Below are 9 crystals of space group P-3m1 that contain sulfur. Their birefringence, static permittivity and mean nearest-neighbour distance come from PBEsol calculations carried out in VASP.

```json
[
  {"crystal": "Lu2SO2", "birefringence, extraordinary less ordinary index": -0.0301, "static relative permittivity": 13.8, "mean nearest-neighbour distance (Å)": 2.32},
  {"crystal": "Mg2ZnS3", "birefringence, extraordinary less ordinary index": -0.0449, "static relative permittivity": 23.4, "mean nearest-neighbour distance (Å)": 2.55},
  {"crystal": "Sr3SO2", "birefringence, extraordinary less ordinary index": -0.0218, "static relative permittivity": 18.5, "mean nearest-neighbour distance (Å)": 2.67},
  {"crystal": "Sr2MgS3", "birefringence, extraordinary less ordinary index": 0.0120, "static relative permittivity": 13.3, "mean nearest-neighbour distance (Å)": 2.82},
  {"crystal": "Ca3SeS2", "birefringence, extraordinary less ordinary index": -0.0056, "static relative permittivity": 11.8, "mean nearest-neighbour distance (Å)": 2.85},
  {"crystal": "SrCa2S3", "birefringence, extraordinary less ordinary index": 0.0040, "static relative permittivity": 11.7, "mean nearest-neighbour distance (Å)": 2.86},
  {"crystal": "Ba2MgS3", "birefringence, extraordinary less ordinary index": 0.0258, "static relative permittivity": 16.9, "mean nearest-neighbour distance (Å)": 2.93},
  {"crystal": "Sr3SeS2", "birefringence, extraordinary less ordinary index": -0.0042, "static relative permittivity": 11.5, "mean nearest-neighbour distance (Å)": 3.01},
  {"crystal": "K2BaS2", "birefringence, extraordinary less ordinary index": -0.0685, "static relative permittivity": 10.2, "mean nearest-neighbour distance (Å)": 3.08}
]
```

The mean nearest-neighbour distance ranges from 2.32 Å for Lu2SO2 to 3.08 Å for K2BaS2. A higher static permittivity tends to go with a smaller mean nearest-neighbour distance in this table. The tendency does not hold for Sr3SO2 and Lu2SO2. Although Sr3SO2 has the higher static permittivity, 18.5 compared with 13.8, its mean nearest-neighbour distance of 2.67 Å is larger than the 2.32 Å of Lu2SO2.